Crystals that contain titanium: Drude plasma energy and formation energy

The data set covers 9 crystals that contain titanium. For each crystal it gives Drude plasma energy and formation energy, calculated with r2SCAN using the unnamed code.

| crystal | structure | Drude plasma energy (eV) | formation energy (eV/atom) |
|---|---|---|---|
| Ti2N | CdI2 type | 3.96 | -1.436 |
| TiTaSi | P4/nmm | 4.24 | -0.546 |
| TiH2 | fluorite | 2.95 | -0.546 |
| ZrTiGe | P4/nmm | 3.71 | -0.487 |
| TiMoSi4 | F222 | 3.22 | -0.477 |
| TiNbSi3Ge | C2 | 4.23 | -0.476 |
| TiMo3 | Immm | 6.17 | -0.140 |
| TiNbMo2 | Cmmm | 6.46 | -0.071 |
| TiW2 | CdI2 type | 5.80 | -0.066 |

The Drude plasma energy ranges from 2.95 eV for TiH2 to 6.46 eV for TiNbMo2. A higher formation energy tends to go with a higher Drude plasma energy. Compare TiMoSi4 with TiTaSi. The formation energy of TiMoSi4, -0.477 eV/atom, is higher than the -0.546 eV/atom of TiTaSi. The Drude plasma energy of TiMoSi4, 3.22 eV, is lower than the 4.24 eV of TiTaSi. This goes against the tendency. The mean Drude plasma energy is 5.28 eV for the 3 crystals that contain molybdenum. For the remaining crystals it is 4.15 eV.